The minimum optical phonon frequency, minimum direct gap and maximum zone-centre phonon frequency without LO shift of crystals that contain boron from calculation

For 9 crystals that contain boron, the minimum optical phonon frequency, minimum direct gap and maximum zone-centre phonon frequency without LO shift were computed with VASP 6.6.1 using r2SCAN. The values are collected in the table below.

| crystal | min. optical phonon at Γ (cm⁻¹) | minimum direct gap (eV) | max. phonon at Γ, no LO shift (cm⁻¹) |
|---|---|---|---|
| Al2GaB2As5 (Imm2) | 69.24 | 0.668 | 615 |
| AlB2Sb3 (Imm2) | 73.67 | 0.750 | 565 |
| InBAsP (R3m) | 76.61 | 0.324 | 718 |
| B4Sb2AsP (P3m1) | 83.80 | 0.804 | 748 |
| B5SbAs2P2 (Imm2) | 115.83 | 0.566 | 755 |
| B4Sb3P (P-43m) | 137.77 | 1.005 | 674 |
| B3SbAsP (Cm) | 154.94 | 1.234 | 763 |
| GaBP2 (P-4m2) | 183.81 | 0.996 | 683 |
| B4PN3 (P-43m) | 499.89 | 2.142 | 1190 |

A higher minimum optical phonon frequency generally goes along with a larger minimum direct gap in this table. The tendency is not without exceptions. Thus InBAsP has a higher minimum optical phonon frequency than Al2GaB2As5 (76.61 cm⁻¹ against 69.24 cm⁻¹), yet its minimum direct gap is smaller: 0.324 eV compared with 0.668 eV. Averaged over the 5 crystals that contain arsenic, the minimum direct gap is 0.719 eV, whereas the others average 1.223 eV. No crystal in the table exceeds B4PN3 in minimum direct gap (2.142 eV), and none falls below InBAsP (0.324 eV).